Calculated density of states near the Fermi level and work function for films with (111) faces

For 11 films with (111) faces, the density of states near the Fermi level and work function were calculated with PBEsol in GPAW. The results are listed in the table below.

| crystal | crystal structure | film | DOS within 0.2 eV of the Fermi level (states/eV per atom) | work function (eV) |
|---|---|---|---|---|
| AgW3(111) | Cu3Au type | 9.2 Å | 0.94 | 5.193 |
| Au(111) | – | 13 Å, Au at the surface | 0.27 | 5.055 |
| Mn3Ge(111) | Cu3Au type | 10.4 Å | 1.30 | 4.745 |
| Ni3W2Si4(111) | – | 9 Å, W at the surface | 0.88 | 4.722 |
| RuGe2(111) | fluorite | 10.2 Å | 0.65 | 4.550 |
| ScAl3(111) | Cu3Au type | 11.8 Å | 0.48 | 4.342 |
| In3Ag(111) | – | 9 Å, Ag at the surface | 0.36 | 4.145 |
| MgZr6Sn(111) | – | 10 Å, Sn at the surface | 1.36 | 4.142 |
| Fe(111) | bcc | 4.8 Å | 1.40 | 4.052 |
| Ni3Bi2As4(111) | – | 10 Å, Bi at the surface | 0.64 | 4.025 |
| LaPd3(111) | Cu3Au type | 7.2 Å | 0.44 | 3.708 |

The table shows no clear relation between density of states near the Fermi level and work function.